The table lists the densities of states near the Fermi level of 7 crystals of space group P-3m1, as calculated with PBE in SIESTA 5.4.2. Mean atomic masses are taken from the chemical formula and are not results of the calculations.

```
crystal     DOS within 0.2 eV of the Fermi level (states/eV per atom)  mean atomic mass (u)
Li5Al4                                                          0.145                 15.85
LiHgB2C2                                                        0.231                 42.20
ScTaS2                                                          0.313                 72.51
Pt2Si3                                                          0.431                 94.88
Cs2HfTiBr6                                                      0.236                 97.16
Co2CuAuSn2                                                      0.766                102.63
CrRe2                                                           1.093                141.47
```

A density of states near the Fermi level of 1.093 states/eV per atom is calculated for CrRe2, the highest value in the table. The lowest, 0.145 states/eV per atom, belongs to Li5Al4. The mean atomic mass mostly increases along with the density of states near the Fermi level. This does not hold for ScTaS2 and Cs2HfTiBr6. The density of states near the Fermi level of ScTaS2 is higher, 0.313 states/eV per atom against 0.236 states/eV per atom, while its mean atomic mass is lower, 72.51 u against 97.16 u.